Minimum direct gaps for a set of crystals that contain sodium

Listed here are the minimum direct gaps of 9 crystals that contain sodium, as obtained from PBE+D3(BJ) calculations run in Quantum ESPRESSO. We took the crystal structures from an earlier relaxation with PBE. Mind that the mean atomic mass is not calculated here. It is fixed by the chemical formula.

```
crystal   structure  mean atomic mass (u)  minimum direct gap (eV)
Na3BrCl2      P-6m2                  36.6                    3.889
RbNaHI         P4mm                  59.1                    3.622
NaAg4I5        C2/m                 108.9                    1.330
Na2CO3         C2/m                  17.7                    3.909
Na6IClO2     P4/mmm                  33.2                    1.999
NaAg4Br5       C2/m                  85.4                    1.232
NaInGeS4       P6_3                  48.4                    1.188
NaCl      rock salt                  29.2                    5.023
NaLiBrCl        R3m                  36.3                    4.486
```

In most cases, the crystals with a higher mean atomic mass are those with a smaller minimum direct gap. Compare Na3BrCl2 with Na6IClO2. The mean atomic mass of Na3BrCl2 is higher (36.6 u against 33.2 u), while its minimum direct gap is larger (3.889 eV against 1.999 eV), contrary to the tendency.